# Calculated volume per atom and density of crystals of space group R-3m

For 10 crystals of space group R-3m, the volume per atom and density were calculated with PBE. The program used was the unnamed code. The table below shows the results. The mean atomic mass follows from the chemical formula alone, so it is not a calculated result.

```
crystal,mean atomic mass (u),volume per atom (Å³),density (g/cm³)
CdMo2,101.44,18.4,9.169
CoSn,88.82,16.5,8.930
Ti4Ta,74.48,17.4,7.118
GaSb3,108.75,26.4,6.832
Ga2Sb3,100.95,26.4,6.345
NaReS2,68.33,18.2,6.240
Zr2C,64.82,17.3,6.222
BaCaTe2,108.15,38.0,4.731
BaBeC5,29.49,15.6,3.141
Li3Mg3H2,11.97,17.4,1.141
```

Crystals with a higher mean atomic mass mostly have a larger volume per atom as well. This is a tendency, not a strict rule. CoSn and Li3Mg3H2 do not follow this tendency. CoSn has the higher mean atomic mass (88.82 u against 11.97 u), but its volume per atom is smaller (16.5 Å³ against 17.4 Å³). The mean atomic mass of GaSb3 is 108.75 u and that of BaCaTe2 is 108.15 u, almost the same. Their volumes per atom, 26.4 Å³ and 38.0 Å³, differ clearly.

PBE usually gives volumes slightly larger than measured, and so densities slightly too low.